Calculations with PBEsol in the unnamed code gave the band gap, effective electron mass and mean nearest-neighbour distance shown here. The table contains 11 crystals that contain magnesium.

```
crystal         structure  band gap (eV)  electron mass (mₑ)  mean nearest-neighbour distance (Å)
MgPb3Te2Se2           R3m          0.416                 0.2                                3.004
MgPb5Te3Se3          P3m1          0.667                 0.4                                2.885
MgHgTe2             I-42d          0.780                 0.1                                2.795
MgZnSe2              R-3m          0.301                 0.2                                2.664
Mg2AlCuTe4          I-42m          1.426                 0.1                                2.638
MgHg2S3              Imm2          0.536                 0.1                                2.479
SrMgO2               Cmcm          3.565                 0.4                                2.114
MgMoPb2O6            I4/m          1.417                 1.0                                2.070
BaMg3Nb2Al2O12       I4mm          0.978                 0.5                                1.936
MgHfAl2O6              R3          5.125                 0.6                                1.908
BaMgC4               Cmmm          1.595                 0.5                                1.690
```

Among these crystals, the mean nearest-neighbour distance is largest for MgPb3Te2Se2 (3.004 Å). It is smallest for BaMgC4 (1.690 Å). A larger mean nearest-neighbour distance tends to go with a smaller band gap. The rule does not hold for every pair. Against the trend, the band gap of MgPb5Te3Se3 is larger than that of MgZnSe2, at 0.667 eV against 0.301 eV. This holds although the mean nearest-neighbour distance of MgPb5Te3Se3 is larger, at 2.885 Å against 2.664 Å. The comparison of MgHgTe2 with MgHg2S3 gives another counterexample. For mean nearest-neighbour distance, the values are 2.795 Å for MgHgTe2 and 2.479 Å for MgHg2S3, so the mean nearest-neighbour distance of MgHgTe2 is larger. For band gap, the values are 0.780 eV for MgHgTe2 and 0.536 eV for MgHg2S3, so the band gap of MgHgTe2 is larger.